The values of minimum optical phonon frequency and shear modulus shown here for 12 crystals of two elements were obtained from calculations with Tersoff, run in LAMMPS.

| crystal | structure | min. optical phonon at Γ (cm⁻¹) | shear modulus (GPa) |
|---|---|---|---|
| Si9Ge | R3m | 78.94 | 53 |
| SiGe9 | R3m | 61.21 | 58 |
| SiGe7 | Amm2 | 109.77 | 42 |
| Si5Ge3 | Amm2 | 123.81 | 41 |
| Si9Ge | Imm2 | 113.86 | 53 |
| SiGe3 | P-4m2 | 169.06 | 57 |
| Si3Ge5 | P-43m | 168.92 | 57 |
| Si13Ge | R3m | 59.26 | 52 |
| ZnO | wurtzite | 115.80 | 48 |
| Si5Ge3 | P-43m | 178.43 | 56 |
| SiGe | Pm | 114.61 | 56 |
| Si7Ge5 | Cm | 108.98 | 55 |

Of all the entries, Si5Ge3 (P-43m) reaches the highest minimum optical phonon frequency and Si13Ge the lowest, with 178.43 cm⁻¹ and 59.26 cm⁻¹ respectively. The shear modulus and the minimum optical phonon frequency vary largely independently of one another across the table.